Films that contain nickel: density of states near the Fermi level, maximum atomic spin moment and work function

Using SIESTA at the vdW-DF-cx level, the density of states near the Fermi level, maximum atomic spin moment and work function were obtained for 12 films that contain nickel. They are listed below. Before these calculations, the structures were relaxed with PBEsol.

```json
[
  {"crystal": "Fe3Co2Ni5(110)", "crystal structure": "–", "film": "9 Å, Co at the surface", "DOS within 0.2 eV of the Fermi level (states/eV per atom)": 1.028, "max. spin moment of an atom (μB)": 2.580, "work function (eV)": 4.5},
  {"crystal": "FeNiB(010)", "crystal structure": "Ima2", "film": "7.5 Å", "DOS within 0.2 eV of the Fermi level (states/eV per atom)": 0.802, "max. spin moment of an atom (μB)": 2.785, "work function (eV)": 3.7},
  {"crystal": "Fe3Ni5Cu2(110)", "crystal structure": "–", "film": "9 Å, Cu at the surface", "DOS within 0.2 eV of the Fermi level (states/eV per atom)": 0.758, "max. spin moment of an atom (μB)": 2.582, "work function (eV)": 4.7},
  {"crystal": "Fe5CoNi2(010)", "crystal structure": "Cmm2", "film": "7.7 Å", "DOS within 0.2 eV of the Fermi level (states/eV per atom)": 1.047, "max. spin moment of an atom (μB)": 2.933, "work function (eV)": 4.7},
  {"crystal": "Fe3Ni5Ru2(110)", "crystal structure": "–", "film": "9 Å, Ru at the surface", "DOS within 0.2 eV of the Fermi level (states/eV per atom)": 1.486, "max. spin moment of an atom (μB)": 2.549, "work function (eV)": 4.8},
  {"crystal": "Ni2Pt(001)", "crystal structure": "P2/m", "film": "18.8 Å", "DOS within 0.2 eV of the Fermi level (states/eV per atom)": 1.642, "max. spin moment of an atom (μB)": 0.799, "work function (eV)": 5.4},
  {"crystal": "CoNiRu(11-20)", "crystal structure": "P3m1", "film": "5.1 Å", "DOS within 0.2 eV of the Fermi level (states/eV per atom)": 1.724, "max. spin moment of an atom (μB)": 1.673, "work function (eV)": 4.2},
  {"crystal": "NiPt(11-20)", "crystal structure": "WC type", "film": "5.4 Å", "DOS within 0.2 eV of the Fermi level (states/eV per atom)": 1.898, "max. spin moment of an atom (μB)": 0.839, "work function (eV)": 5.1},
  {"crystal": "FeNi(100)", "crystal structure": "P4/nmm", "film": "3.7 Å", "DOS within 0.2 eV of the Fermi level (states/eV per atom)": 1.282, "max. spin moment of an atom (μB)": 2.895, "work function (eV)": 4.1},
  {"crystal": "NiCu(001)", "crystal structure": "C2/m", "film": "4.2 Å", "DOS within 0.2 eV of the Fermi level (states/eV per atom)": 1.336, "max. spin moment of an atom (μB)": 0.376, "work function (eV)": 4.6},
  {"crystal": "NiPd3(001)", "crystal structure": "C2/c", "film": "4.4 Å", "DOS within 0.2 eV of the Fermi level (states/eV per atom)": 1.693, "max. spin moment of an atom (μB)": 0.998, "work function (eV)": 5.3},
  {"crystal": "Ni5Pd(001)", "crystal structure": "P2/m", "film": "6.1 Å", "DOS within 0.2 eV of the Fermi level (states/eV per atom)": 1.914, "max. spin moment of an atom (μB)": 0.742, "work function (eV)": 5.0}
]
```

At 2.933 μB, the maximum atomic spin moment of Fe5CoNi2(010) is the largest in the table. That of NiCu(001), 0.376 μB, is the smallest. On the whole, the maximum atomic spin moment is smaller where the density of states near the Fermi level is higher.

The tendency does not hold for CoNiRu(11-20) and NiCu(001). Although CoNiRu(11-20) has the higher density of states near the Fermi level of the two (1.724 states/eV per atom, 1.336 states/eV per atom), its maximum atomic spin moment of 1.673 μB is larger than the 0.376 μB of NiCu(001). Likewise, Fe5CoNi2(010) and Fe3Ni5Cu2(110) do not follow the pattern. Fe5CoNi2(010) has the higher density of states near the Fermi level, 1.047 states/eV per atom against 0.758 states/eV per atom. Its maximum atomic spin moment, however, is larger than the one obtained for Fe3Ni5Cu2(110): 2.933 μB compared with 2.582 μB.